### Calculated values of density of states near the Fermi level, degree of spin polarisation near the Fermi level, maximum atomic spin moment and formation energy across crystals that contain titanium

The table below lists the calculated density of states near the Fermi level, degree of spin polarisation near the Fermi level, maximum atomic spin moment and formation energy of 6 crystals that contain titanium. All values were obtained with PBE in VASP.

```
crystal     structure  DOS within 0.2 eV of the Fermi level (states/eV per atom)  degree of spin polarisation (%)  max. spin moment of an atom (μB)  formation energy (eV/atom)
TiNbFe4         F-43m                                                       1.31                             22.3                             1.606                     -0.2226
Ti4CrFe2Ir        R3m                                                       0.61                             30.4                             0.366                     -0.4761
Mg2TiCrO6      P4/mmm                                                       0.31                             99.5                             1.816                     -2.1695
TiAl2Rh        I4/mmm                                                       0.85                             78.9                             0.882                     -0.5825
YTiAl2O6       P4/mmm                                                       0.30                            100.0                             0.985                     -2.7256
TiNbAl2Co4       R-3m                                                       0.45                             90.5                             0.871                     -0.5314
```

Of all the entries, TiNbFe4 reaches the highest formation energy, -0.2226 eV/atom, whereas YTiAl2O6 shows the lowest, -2.7256 eV/atom. Crystals with a higher degree of spin polarisation near the Fermi level tend to have a lower formation energy. The trend does not hold for TiNbAl2Co4 and TiAl2Rh. Although the degree of spin polarisation near the Fermi level of TiNbAl2Co4, 90.5 %, is higher than that of TiAl2Rh, 78.9 %, its formation energy is higher, at -0.5314 eV/atom against -0.5825 eV/atom.